In CP2K, we ran PBE calculations on 9 crystals of 5 elements. The table holds the resulting formation energy, volume per atom and density. Unlike the other columns, the mean atomic mass comes straight from the formula and not from the calculations.

| crystal | structure | formation energy (eV/atom) | volume per atom (Å³) | density (g/cm³) | mean atomic mass (u) |
|---|---|---|---|---|---|
| AlGaIn2Sb2As2 | Pmm2 | -0.2051 | 30.0 | 4.975 | 89.96 |
| AlGa2InSb2As2 | Cm | -0.2370 | 28.6 | 4.904 | 84.33 |
| HfSn3TeSe2S5 | P1 | -0.5445 | 26.6 | 5.092 | 81.71 |
| BaSrCuTeO2 | P4mm | -1.7023 | 21.6 | 5.728 | 74.68 |
| Ti2WMoCN | Imm2 | -0.6249 | 12.7 | 8.783 | 66.92 |
| Sc2ZrAs2SeS | Pmmm | -1.3065 | 22.2 | 4.725 | 63.14 |
| NaLiTa2Ge2O10 | C2 | -2.2973 | 12.9 | 5.621 | 43.57 |
| ZrAlAg2BO6 | R3m | -1.9199 | 13.5 | 4.938 | 40.07 |
| YSc4Al2InN8 | Pm | -1.3725 | 11.4 | 4.981 | 34.35 |

- With 30.0 Å³, the volume per atom of AlGaIn2Sb2As2 is the largest in this table. The volume per atom of YSc4Al2InN8, 11.4 Å³, is the smallest.
- The mean atomic mass and the volume per atom tend to move together in this table, although not every pair of crystals follows the pattern.
- One exception is Ti2WMoCN, whose mean atomic mass of 66.92 u is higher than the 40.07 u of ZrAlAg2BO6, whilst its volume per atom, 12.7 Å³, is smaller than 13.5 Å³.
- Among the crystals in the table, 3 contain arsenic. Their mean volume per atom is 26.9 Å³, compared with 16.4 Å³ for all others.

Keep in mind that these results do not show whether every crystal here can actually be made, and some are known only from calculations.